Bulk modulus, density of states near the Fermi level, transverse speed of sound and mean nearest-neighbour distance of crystals of three elements

Let me start with what is in the table: 13 crystals of three elements and their bulk modulus, density of states near the Fermi level, transverse speed of sound and mean nearest-neighbour distance, each value from a VASP calculation with PBE.

| crystal | structure | bulk modulus (GPa) | DOS within 0.2 eV of the Fermi level (states/eV per atom) | transverse speed of sound (km/s) | mean nearest-neighbour distance (Å) |
|---|---|---|---|---|---|
| Ti4CN3 | Pm-3m | 272 | 0.4 | 6.2 | 2.1341 |
| HfCrN2 | P4/mmm | 239 | 0.4 | 4.0 | 2.1850 |
| TaRuC2 | P4/mmm | 312 | 0.7 | 3.1 | 2.1988 |
| KCoF3 | cubic perovskite | 74 | 1.0 | 2.7 | 2.2231 |
| Rb2Sn2O5 | P4/mmm | 72 | 0.1 | 2.6 | 2.2471 |
| AlBSb2 | R3m | 62 | 0.0 | 2.9 | 2.4095 |
| Al2NiCu | P4/mmm | 139 | 0.2 | 3.3 | 2.5253 |
| Al2CoIr | Heusler | 203 | 0.4 | 3.1 | 2.5520 |
| Yb3SnO | Pm-3m | 62 | 0.0 | 2.3 | 2.5725 |
| ZrTa2Si6 | C222 | 166 | 0.2 | 4.2 | 2.6072 |
| TaAlRu2 | P4/mmm | 229 | 0.2 | 3.2 | 2.6710 |
| TiAl2Pt | Heusler | 141 | 0.7 | 2.6 | 2.7022 |
| RuWMo2 | Heusler | 274 | 1.3 | 2.6 | 2.7214 |

- On average, the 3 crystals that contain ruthenium come to a bulk modulus of 272 GPa, while the remaining crystals average 143 GPa.
- As a rough rule in this table, a higher density of states near the Fermi level goes along with a higher bulk modulus, with some exceptions.
- One exception is KCoF3 against TaAlRu2: KCoF3 has the higher density of states near the Fermi level (1.0 states/eV per atom against 0.2 states/eV per atom), yet its bulk modulus is lower, 74 GPa against 229 GPa.
- If you put TiAl2Pt next to Ti4CN3, you see the tendency fail again. The density of states near the Fermi level of TiAl2Pt is higher (0.7 states/eV per atom against 0.4 states/eV per atom), but its bulk modulus (141 GPa) is lower than that of Ti4CN3 (272 GPa).